### Surface energy and mean nearest-neighbour distance for a set of films with (11-20) faces

For 10 films with (11-20) faces, the surface energy and mean nearest-neighbour distance given here were calculated with PBEsol, using VASP.

| crystal | crystal structure | film | surface energy (J/m²) | mean nearest-neighbour distance (Å) |
|---|---|---|---|---|
| NiTe(11-20) | NiAs type | 7.9 Å | 0.647 | 2.5072 |
| Cd2Pb3Te2S3(11-20) | R3m | 8.4 Å | 0.282 | 2.6919 |
| W2MoN3(11-20) | P-6m2 | 7.1 Å | 2.204 | 2.1007 |
| ZrWC(11-20) | P3m1 | 4.7 Å | 2.834 | 2.0905 |
| Hf2NiPtSn2(11-20) | R3m | 6.6 Å | 2.039 | 2.5907 |
| ZrNbCN(11-20) | R3m | 8.0 Å | 3.063 | 2.1204 |
| TaHgS2(11-20) | R-3m | 9.9 Å | 0.588 | 2.4854 |
| Si2GeC(11-20) | R3m | 8.8 Å | 1.171 | 2.0040 |
| In3SbAsP(11-20) | P3m1 | 8.7 Å | 0.466 | 2.6113 |
| MnSb(11-20) | NiAs type | 4.0 Å | 0.938 | 2.5956 |

At 3.063 J/m², the surface energy of ZrNbCN(11-20) is the highest listed here. The lowest value, 0.282 J/m², is that of Cd2Pb3Te2S3(11-20). Where the surface energy is higher, the mean nearest-neighbour distance is mostly smaller.

For ZrNbCN(11-20) (surface energy 3.063 J/m², mean nearest-neighbour distance 2.1204 Å) and Si2GeC(11-20) (surface energy 1.171 J/m², mean nearest-neighbour distance 2.0040 Å), the tendency fails: the higher surface energy belongs to ZrNbCN(11-20), yet its mean nearest-neighbour distance is larger. Likewise, Hf2NiPtSn2(11-20) has a higher surface energy than TaHgS2(11-20) (2.039 J/m² and 0.588 J/m²), and yet the mean nearest-neighbour distance of Hf2NiPtSn2(11-20), 2.5907 Å, is larger than that of TaHgS2(11-20), 2.4854 Å.